Calculations with mBJ in VASP supplied the refractive index at 193 nm, extinction coefficient at 193 nm, refractive index at 589 nm and onset of strong absorption shown below for 12 crystals of four elements. Before these calculations, the structures were relaxed with r2SCAN.

| crystal | structure | refractive index at 193 nm | extinction coefficient at 193 nm | refractive index at 589 nm | onset of absorption above 10 per μm (eV) |
|---|---|---|---|---|---|
| MgAg2GeSe4 | I-4 | 2.5 | 1.7 | 2.969 | 2.209 |
| Ga2TeSeS | Cc | 2.1 | 1.8 | 2.650 | 3.132 |
| Mg4ZnHgO6 | P-3m1 | 1.9 | 0.4 | 1.982 | 3.147 |
| CaAg2SiS4 | I222 | 2.2 | 1.3 | 2.431 | 3.337 |
| CaAu2SiS4 | I222 | 2.3 | 1.4 | 2.481 | 3.477 |
| Al2TeSeS | Cc | 2.3 | 2.0 | 2.451 | 3.483 |
| AlGa4In3N8 | Pm | 2.4 | 0.9 | 2.434 | 3.574 |
| Ba2ZrTiO6 | P4/mmm | 2.4 | 1.1 | 2.284 | 3.725 |
| YScC3N6 | Cm | 1.8 | 1.1 | 2.237 | 3.913 |
| LuScC3N6 | Cm | 2.1 | 1.0 | 2.228 | 3.937 |
| TaNbIn2O8 | P2 | 2.4 | 0.9 | 2.050 | 4.824 |
| Y2TaNbO8 | P2 | 2.6 | 0.8 | 2.084 | 5.122 |

On the whole, the extinction coefficient at 193 nm is higher where the refractive index at 589 nm is higher. One exception is AlGa4In3N8: its refractive index at 589 nm of 2.434 is higher than the 2.237 of YScC3N6, but its extinction coefficient at 193 nm, 0.9, is lower than that of YScC3N6, 1.1. Averaged over the 3 crystals that contain selenium, the refractive index at 589 nm is 2.690. The remaining crystals average 2.246. Of the crystals listed, MgAg2GeSe4 has the highest refractive index at 589 nm, at 2.969, and Mg4ZnHgO6 the lowest, at 1.982.